## Table of minimum direct gap and ionisation energy for films with (010) faces that contain phosphorus

For 9 films with (010) faces that contain phosphorus, the minimum direct gap and ionisation energy were calculated with HSE06@PBE using GPAW, and the results are collected below. The structures used here come from an earlier relaxation with PBEsol.

```
crystal             crystal structure    film  minimum direct gap (eV)  ionisation energy (eV)
Ga2InP3(010)                     Imm2  11.8 Å                      2.2                     5.7
Al2In3SbP4(010)                    Cm   6.2 Å                      1.3                     5.7
GaInAsP(010)                       Cm   6.1 Å                      1.3                     5.5
GaAlP2(010)                    Pmc2_1   6.7 Å                      2.6                     6.0
Al2Ga2SbAsP2(010)                  Cm   4.0 Å                      2.5                     5.9
Ge2PNO(010)                        Cc  12.4 Å                      2.3                     6.2
Ag3SnP7(010)                   P2_1/m  16.5 Å                      0.6                     5.5
AlGa2In3As3P3(010)                 Cm   6.1 Å                      1.1                     5.6
AlGa4As4P(010)                     Cm   7.9 Å                      2.0                     5.5
```

A larger minimum direct gap tends to come with a higher ionisation energy in this table. AlGa4As4P(010) and AlGa2In3As3P3(010) go against this: AlGa4As4P(010) has a minimum direct gap of 2.0 eV and AlGa2In3As3P3(010) one of 1.1 eV, but the ionisation energy is 5.5 eV for AlGa4As4P(010) and 5.6 eV for AlGa2In3As3P3(010), so that of AlGa4As4P(010) is lower.